Crystals that contain oxygen and their elastic constant C12, maximum zone-centre phonon frequency without LO shift and elastic constant C11

Below you'll find the elastic constant C12, maximum zone-centre phonon frequency without LO shift and elastic constant C11 of 11 crystals that contain oxygen. Everything was calculated in UPET at the PET-OMat-S+D3(BJ) level.

| crystal | C12 (GPa) | max. phonon at Γ, no LO shift (cm⁻¹) | C11 (GPa) |
|---|---|---|---|
| VAl3O6 (R3) | 170.71 | 714.41 | 412.4 |
| LuTaO4 (R-3m) | 151.39 | 710.89 | 401.6 |
| LaFe2BiO6 (R3) | 124.70 | 671.74 | 257.9 |
| V2Cd2O7 (Fd-3m) | 119.78 | 801.85 | 278.1 |
| CaTiO3 (cubic perovskite) | 98.74 | 583.98 | 349.3 |
| LaLuO3 (P-6m2) | 97.53 | 619.36 | 140.4 |
| Na2MoSnO6 (R-3) | 91.11 | 843.47 | 255.4 |
| ZnCdO2 (P3m1) | 85.59 | 530.27 | 137.8 |
| Li2TiWO6 (R3) | 62.46 | 883.09 | 228.0 |
| PbO (P4/nmm) | 61.19 | 399.40 | 67.2 |
| TaNb2AsO10 (P-4) | -13.37 | 992.25 | 139.4 |

Between maximum zone-centre phonon frequency without LO shift and elastic constant C11 there's no clear relation in this table. The highest maximum zone-centre phonon frequency without LO shift in the table belongs to TaNb2AsO10, at 992.25 cm⁻¹, and the lowest to PbO, at 399.40 cm⁻¹.